## Crystals of three elements: volume per atom, minimum direct gap and effective hole mass

The table lists volume per atom, minimum direct gap and effective hole mass for 6 crystals of three elements, calculated with PBE in VASP 6.6.1. The mean atomic mass column comes from the formula alone.

\begin{tabular}{lrrrrr}
\hline
crystal & structure & volume per atom (Å³) & mean atomic mass (u) & minimum direct gap (eV) & hole mass (mₑ) \\
\hline
V3Al3N8 & R-3m & 9.826 & 24.70 & 0.423 & 0.58 \\
Y2Se2S & P-6m2 & 30.066 & 73.56 & 1.659 & 0.30 \\
NaInTe2 & I4/mcm & 32.204 & 98.25 & 0.743 & 0.51 \\
NaYbTe2 & R-3m & 31.257 & 112.81 & 2.349 & 0.31 \\
Zn6TeS5 & Cm & 21.627 & 56.68 & 0.754 & 0.32 \\
LaB3O6 & C2 & 11.894 & 26.73 & 4.863 & 3.44 \\
\hline
\end{tabular}

The volume per atom is largest for NaInTe2 (32.204 Å³) and smallest for V3Al3N8 (9.826 Å³). On the whole, the mean atomic mass is higher where the volume per atom is larger.

The trend does not hold for NaInTe2 and NaYbTe2. NaInTe2 has the larger volume per atom, 32.204 Å³ against 31.257 Å³, but its mean atomic mass is lower, 98.25 u against 112.81 u. The mean volume per atom is 28.363 Å³ among the 3 crystals that contain tellurium and 17.262 Å³ among the others.